We consider 6 crystals of space group I4mm that contain oxygen. Their density and lattice parameter a were calculated with GPAW 26.7.0 at the PBE+D3(BJ) level and are listed below. The mean atomic mass is not a result of the calculations. It follows directly from the chemical formula.

| crystal | density (g/cm³) | a (Å) | mean atomic mass (u) |
|---|---|---|---|
| MgSn3O4 | 5.5 | 5.423 | 55.55 |
| ZrGePb2O6 | 8.7 | 5.654 | 67.42 |
| ZnSnO2 | 5.6 | 3.807 | 54.02 |
| YBiTeO2 | 7.9 | 3.932 | 91.50 |
| CdSnO2 | 6.0 | 3.871 | 65.78 |
| MgSnO2 | 4.3 | 3.838 | 43.75 |

In general, a higher mean atomic mass goes together with a larger lattice parameter a. Not every pair follows this pattern. For ZnSnO2 the mean atomic mass is 54.02 u and for MgSnO2 it is 43.75 u, so ZnSnO2 has the higher mean atomic mass, yet the lattice parameter a of ZnSnO2, 3.807 Å, is smaller than the 3.838 Å of MgSnO2.